# Computed mean nearest-neighbour distance and density for crystals of space group P6_3/mmc

For 12 crystals of space group P6_3/mmc, the mean nearest-neighbour distance and density were calculated with PET-OMAD-S using UPET 0.3.1. The results are tabulated below.

| crystal | mean nearest-neighbour distance (Å) | density (g/cm³) |
|---|---|---|
| SrHCl | 2.597 | 3.6 |
| GaRu3 | 2.632 | 11.5 |
| ScAgO2 | 2.067 | 5.7 |
| K5AuAs2 | 2.982 | 3.3 |
| ZrPbSe3 | 2.815 | 6.8 |
| InBC | 2.026 | 6.2 |
| YZnSn | 2.811 | 6.9 |
| InN | 2.345 | 8.2 |
| Sc2Al | 2.880 | 3.1 |
| Pd | 2.730 | 12.1 |
| Ag3As | 2.635 | 9.1 |
| VC | 1.981 | 5.1 |

Across these crystals, the density showed no clear dependence on the mean nearest-neighbour distance. Similar mean nearest-neighbour distance did not mean similar density here. For SrHCl and GaRu3 the mean nearest-neighbour distance was 2.597 Å and 2.632 Å, while the density was 3.6 g/cm³ and 11.5 g/cm³.